**Band gap, volume per atom, density and formation energy of crystals that contain sulfur**

Each row of the table belongs to one of 11 crystals that contain sulfur and shows its band gap, volume per atom, density and formation energy, as VASP calculates them with r2SCAN+rVV10.

```
crystal,structure,band gap (eV),volume per atom (Å³),density (g/cm³),formation energy (eV/atom)
ZrS2,CdI2 type,1.17,22.82,3.8,-1.8639
NbS2,R3m,0.00,19.56,4.4,-1.2769
TiPt2S6,P-31m,0.92,19.67,5.9,-0.7989
TaCrSe2S2,P3m1,0.00,19.28,6.5,-0.7756
Re2S4Cl5,P1,1.04,25.83,4.0,-0.5595
Al3SbSeS2,Cm,0.00,21.83,3.8,-0.3819
Bi3SbTe3SeS2,Cm,0.43,30.60,6.9,-0.3110
Bi3SbTe4S2,Cm,0.53,31.44,7.0,-0.2877
PtMoTe2S2,P3m1,0.00,21.60,7.8,-0.2650
Re2Te2SeS,P3m1,0.00,21.83,9.4,0.0012
Sn6S,P-31c,0.00,25.50,6.9,0.0286
```

As a rule, the formation energy is higher where the density is higher. Compare TiPt2S6 with Al3SbSeS2: the density is 5.9 g/cm³ for TiPt2S6 and 3.8 g/cm³ for Al3SbSeS2, while the formation energy is -0.7989 eV/atom and -0.3819 eV/atom. So the crystal with the higher density here has the lower formation energy.

Another exception comes from PtMoTe2S2 and Sn6S. The density of PtMoTe2S2 is higher (7.8 g/cm³ versus 6.9 g/cm³), yet PtMoTe2S2 has a lower formation energy than Sn6S, with -0.2650 eV/atom compared with 0.0286 eV/atom. On average, the density is 7.8 g/cm³ for the 4 crystals that contain tellurium and 5.0 g/cm³ for the rest.